This table covers 6 crystals that contain nitrogen. For each crystal it gives the mean nearest-neighbour distance, band gap, density and Fermi velocity. The values come from calculations with SCAN, run in VASP.

```
crystal            mean nearest-neighbour distance (Å)  band gap (eV)  density (g/cm³)  mean Fermi velocity (×10⁵ m/s)
EuSiN2 (P3m1)                                    1.868           0.00              6.4                           1.284
BSbN2 (P-4m2)                                    1.788           0.00              6.4                           4.314
CoN (zinc blende)                                1.825           0.00              6.5                           4.945
NbMoN2 (P-3m1)                                   2.190           0.00              8.7                           6.160
TaCrN2 (Imm2)                                    2.110           0.00             11.5                           2.797
WN (WC type)                                     2.188           0.00             16.2                           7.400
```

As a rule, a higher density goes with a larger mean nearest-neighbour distance in this table. CoN and EuSiN2 go against this tendency. The density of CoN is higher, at 6.5 g/cm³ against 6.4 g/cm³. Yet its mean nearest-neighbour distance is smaller, at 1.825 Å against 1.868 Å.